Crystals that contain lead: mean nearest-neighbour distance, density and formation energy

This table holds calculated mean nearest-neighbour distance, density and formation energy for 9 crystals that contain lead. The method is MACE-MPA-0, and the program is MACE 0.3.16.

| crystal | mean nearest-neighbour distance (Å) | density (g/cm³) | formation energy (eV/atom) |
|---|---|---|---|
| NaSrLaTi4PbO12 (P-42m) | 2.0970 | 5.8 | −3.02 |
| Zr2SiPbO8 (I-4m2) | 1.8955 | 5.8 | −2.61 |
| PbCO3 (Pnma) | 1.5654 | 6.2 | −1.58 |
| Si4Sn5Pb7 (P3m1) | 2.7475 | 6.6 | 0.29 |
| CaHfTiPbO6 (P-42c) | 2.1168 | 7.4 | −2.97 |
| PbZrO3 (P4mm) | 2.1596 | 7.6 | −2.58 |
| Pb5TeSe2S2 (R-3m) | 3.0880 | 7.7 | −0.52 |
| GePb2C (R3m) | 2.4278 | 8.3 | 0.93 |
| Pb3O4 (P4_2/mbc) | 2.2201 | 8.3 | −1.20 |

As formation energy rises, mean nearest-neighbour distance mostly rises too. PbCO3 and CaHfTiPbO6 break the pattern. The formation energy of PbCO3 is higher (−1.58 eV/atom against −2.97 eV/atom), but its mean nearest-neighbour distance is smaller (1.5654 Å against 2.1168 Å). The largest mean nearest-neighbour distance belongs to Pb5TeSe2S2 (3.0880 Å), the smallest to PbCO3 (1.5654 Å).